## The elastic constant C13, formation energy and maximum zone-centre phonon frequency without LO shift of crystals of space group P-62m

Using SevenNet 0.13.0, the elastic constant C13, formation energy and maximum zone-centre phonon frequency without LO shift of 12 crystals of space group P-62m were calculated with SevenNet-l3i5. The results are set out in the table below.

| crystal | C13 (GPa) | formation energy (eV/atom) | max. phonon at Γ, no LO shift (cm⁻¹) |
|---|---|---|---|
| Ti2Ta4C3N3 | 143.5 | -0.7866 | 717 |
| Ta4Ru2C3N3 | 82.7 | -0.4084 | 715 |
| Ta6Si2B | 153.5 | -0.5792 | 479 |
| ZrHfMn2Si2 | 107.1 | -0.7333 | 384 |
| PdPtSi | 162.2 | -0.7043 | 352 |
| Mg4AsCl5 | 18.4 | -1.5041 | 325 |
| Mg4AsBr5 | 17.1 | -1.2605 | 302 |
| Mg4AsI5 | 13.8 | -0.9208 | 284 |
| FeRhGe | 157.6 | -0.3014 | 268 |
| PdIrGe | 154.5 | -0.3187 | 268 |
| CoPdGe | 153.1 | -0.3252 | 266 |
| K5AgSe3 | 3.3 | -0.9027 | 161 |

Looking down the column for maximum zone-centre phonon frequency without LO shift, we find the highest value for Ti2Ta4C3N3 (717 cm⁻¹) and the lowest for K5AgSe3 (161 cm⁻¹). Knowing the formation energy of a crystal in this table tells us little about its maximum zone-centre phonon frequency without LO shift. The 3 crystals that contain tantalum have a mean maximum zone-centre phonon frequency without LO shift of 637 cm⁻¹, the others one of 290 cm⁻¹.